All values in the table are calculated. They cover the density, effective electron mass, effective hole mass and electronic permittivity of 12 crystals of three elements and come from r2SCAN runs in the unnamed plane-wave code.

| crystal | structure | density (g/cm³) | electron mass (mₑ) | hole mass (mₑ) | electronic relative permittivity |
|---|---|---|---|---|---|
| Hf2SN2 | P6_3/mmc | 9.75 | 0.440 | 0.45 | 7.93 |
| Sc2GaN3 | P-3m1 | 5.22 | 0.419 | 0.73 | 8.51 |
| Th2TeN2 | I4/mmm | 9.28 | 0.566 | 0.38 | 8.48 |
| K4I3Cl | Im-3m | 3.23 | 0.334 | 0.82 | 2.91 |
| Al2TeS2 | I4_1md | 3.17 | 0.519 | 1.76 | 5.06 |
| In2TeS4 | I4/m | 4.31 | 0.316 | 2.33 | 6.94 |
| Si4SnC5 | I-4m2 | 4.26 | 0.295 | 0.52 | 7.05 |
| TaAgO3 | R-3c | 9.23 | 0.474 | 1.96 | 5.94 |
| SiSn2N4 | P2_1/m | 5.30 | 0.229 | 1.65 | 5.14 |
| SrMgC4 | Cmmm | 2.60 | 0.503 | 1.36 | 3.43 |
| K3I2Cl | P-3m1 | 2.83 | 0.384 | 1.27 | 2.61 |
| Al4As3P | Amm2 | 3.39 | 0.305 | 0.29 | 7.98 |

The density generally follows the electronic permittivity: where one is higher, the other is usually higher. Not every pair fits. Al4As3P has an electronic permittivity of 7.98 and TaAgO3 one of 5.94, yet the density of Al4As3P (3.39 g/cm³) is lower than that of TaAgO3 (9.23 g/cm³).

The electronic permittivity ranges from 2.61 for K3I2Cl to 8.51 for Sc2GaN3. Averaged over the 4 crystals that contain nitrogen, the electronic permittivity is 7.51. For the others it is 5.24. For Hf2SN2 and Al4As3P the electronic permittivity is almost equal (7.93, 7.98), whereas the density is 9.75 g/cm³ for one and 3.39 g/cm³ for the other.